For 10 point defects in crystals that contain sulfur I ran PBE+D3(BJ) calculations in VASP 6.6.1. The table gives the resulting maximum shift of a host atom, gap between filled and empty levels and outward shift of the neighbours.

\begin{tabular}{lrrrrr}
\hline
crystal & crystal structure & defect & max. shift of a host atom (Å) & gap between filled and empty levels (eV) & mean outward shift of neighbours (Å) \\
\hline
BiSBr & Pnma & S vacancy, cell of 23 atoms & 0.501 & 1.45 & -0.2 \\
WMoSe2S2 & P3m1 & Se vacancy (next to 3 W), cell of 23 atoms & 0.079 & 0.41 & -0.1 \\
W3MoSe4S4 & P3m1 & S-on-Se antisite (site 3 of 4), cell of 36 atoms & 0.034 & 0.74 & 0.0 \\
Mo2SeS3 & P-3m1 & S-on-Se antisite, cell of 36 atoms & 0.034 & 0.60 & 0.0 \\
W4SeS7 & Cm & W vacancy (site 4 of 4), cell of 23 atoms & 0.435 & 0.05 & 0.0 \\
HfSeS & P2/m & Hf vacancy (next to 4 S and 2 Se), −3\% biaxial strain in the (100) plane, cell of 23 atoms & 0.478 & 0.00 & 0.1 \\
MoSeS & P-6m2 & Se-on-Mo antisite (next to 6 S), cell of 24 atoms & 0.126 & 0.07 & 0.1 \\
Bi2Sb2Te3S3 & Cm & Bi vacancy (next to 4 S and 1 Te), cell of 29 atoms & 0.454 & 0.00 & 0.2 \\
ZrHf2Se3S3 & P3m1 & Hf vacancy (site 1 of 2), cell of 35 atoms & 1.066 & 0.44 & 0.2 \\
HfS2 & CdI2 type & S vacancy, +3\% biaxial strain in the (0001) plane, cell of 26 atoms & 0.343 & 0.00 & 0.3 \\
\hline
\end{tabular}

Where the gap between filled and empty levels is larger, the outward shift of the neighbours is mostly smaller. One exception: the Hf vacancy in ZrHf2Se3S3 has a larger gap between filled and empty levels than the W vacancy in W4SeS7, 0.44 eV against 0.05 eV, but its outward shift of the neighbours is larger, 0.2 Å against 0.0 Å. The S-on-Se antisite in W3MoSe4S4 and the Se vacancy in WMoSe2S2 break the tendency too. The S-on-Se antisite in W3MoSe4S4 has the larger gap between filled and empty levels (0.74 eV against 0.41 eV), yet its outward shift of the neighbours is larger (0.0 Å against −0.1 Å).